The distance to the site's neighbours and change in volume per atom of point defects in crystals that contain magnesium

For each of 9 point defects in crystals that contain magnesium, the table gives the distance to the site's neighbours and change in volume per atom as calculated with PBEsol in the unnamed plane-wave code.

<table>
<tr><th>crystal</th><th>crystal structure</th><th>defect</th><th>mean distance to neighbours (Å)</th><th>change in volume (%)</th></tr>
<tr><td>Mg3TeO6</td><td>R-3</td><td>N-doped, cell of 40 atoms</td><td>2.11</td><td>0.76</td></tr>
<tr><td>MgSiN2</td><td>Pna2_1</td><td>3.12% Se</td><td>2.33</td><td>2.82</td></tr>
<tr><td>MgZnO2</td><td>R3m</td><td>14.3% Al</td><td>1.80</td><td>0.05</td></tr>
<tr><td>Mg3Sc</td><td>Cu3Au type</td><td>Li-doped, cell of 32 atoms</td><td>3.16</td><td>-0.27</td></tr>
<tr><td>Mg3Zn2CdO6</td><td>P3m1</td><td>16.7% N</td><td>2.17</td><td>0.82</td></tr>
<tr><td>MgSiP2</td><td>I-42d</td><td>Be-doped, cell of 40 atoms</td><td>2.26</td><td>-1.98</td></tr>
<tr><td>Mg2SeS</td><td>P-4m2</td><td>As-doped, cell of 32 atoms</td><td>2.59</td><td>0.34</td></tr>
<tr><td>Mg3BN3</td><td>P4/mmm</td><td>P-doped, cell of 56 atoms</td><td>2.37</td><td>3.57</td></tr>
<tr><td>Mg5Zn2O7</td><td>C2/m</td><td>Al-doped, cell of 42 atoms</td><td>1.98</td><td>0.86</td></tr>
</table>

The largest distance to the site's neighbours in the table belongs to Li-doped Mg3Sc, at 3.16 Å, and the smallest to MgZnO2 with 14.3% Al, at 1.80 Å. Judged from this table, change in volume per atom and distance to the site's neighbours are not related in any obvious manner.